# Results for oxygen vacancies: maximum gap near the Fermi level, defect formation energy, maximum shift of a host atom and outward shift of the neighbours

For 13 oxygen vacancies, the maximum gap near the Fermi level, defect formation energy, maximum shift of a host atom and outward shift of the neighbours were calculated with PBEsol, using SIESTA 5.4.2. The results are collected in the following table.

| crystal | crystal structure | defect | max. gap near the Fermi level (eV) | defect formation energy (eV) | max. shift of a host atom (Å) | mean outward shift of neighbours (Å) |
|---|---|---|---|---|---|---|
| SiO2 | C2/c | O vacancy (site 3 of 5), cell of 23 atoms | 4.853 | 5.7 | 0.27 | -0.3 |
| ZrSiO4 | F-43m | O vacancy, cell of 23 atoms | 3.332 | 5.9 | 0.34 | -0.3 |
| Mg2Al3GaO8 | Cm | O vacancy (site 8 of 8), cell of 27 atoms | 2.891 | 5.9 | 0.58 | -0.1 |
| MgZnO2 | R-3m | O vacancy, −3% biaxial strain in the (0001) plane, cell of 27 atoms | 2.661 | 5.7 | 0.18 | -0.1 |
| Rb2WO4 | C2/m | O vacancy (site 1 of 3), cell of 27 atoms | 2.377 | 5.1 | 0.34 | 0.3 |
| LiO | P-62m | O vacancy (site 1 of 2), cell of 35 atoms | 2.096 | -2.2 | 0.32 | -0.1 |
| KReO4 | I4_1/a | O vacancy, cell of 23 atoms | 2.027 | 4.4 | 0.35 | 0.2 |
| MgZn2O3 | P3m1 | O vacancy (site 5 of 6), cell of 35 atoms | 1.302 | 4.9 | 0.21 | -0.2 |
| SiSn3O8 | R-3 | O vacancy (next to 3 Sn), cell of 23 atoms | 1.083 | 3.0 | 0.28 | -0.1 |
| ZnCdO2 | R3m | O vacancy (next to 1 Cd and 3 Zn), cell of 27 atoms | 0.984 | 3.4 | 0.46 | 0.0 |
| Ba3ZrSnO7 | I4mm | O vacancy (next to 1 Sn and 1 Zr), cell of 23 atoms | 0.692 | 4.7 | 0.22 | -0.1 |
| Zn3CdO4 | P3m1 | O vacancy (site 1 of 4), cell of 31 atoms | 0.672 | 4.3 | 0.32 | -0.2 |
| ScInAu2O4 | P-3m1 | O vacancy (next to 1 Au and 3 Sc), cell of 31 atoms | 0.468 | 4.0 | 0.79 | -0.2 |

- The defect formation energy and the maximum gap near the Fermi level went largely together: a higher defect formation energy usually came with a larger maximum gap near the Fermi level.
- This did not hold for the O vacancy in Ba3ZrSnO7 and the O vacancy in LiO. The defect formation energy of the O vacancy in Ba3ZrSnO7 was higher (4.7 eV against -2.2 eV), while its maximum gap near the Fermi level was smaller (0.692 eV against 2.096 eV).
- Crystals that contain silicon, of which there were 3, had a mean maximum gap near the Fermi level of 3.089 eV, compared with 1.617 eV for all others.
- The maximum gap near the Fermi level ranged from 0.468 eV for the O vacancy in ScInAu2O4 to 4.853 eV for the O vacancy in SiO2.

Each defect was neutral, and its energy was taken relative to the pure elements with which atoms were exchanged.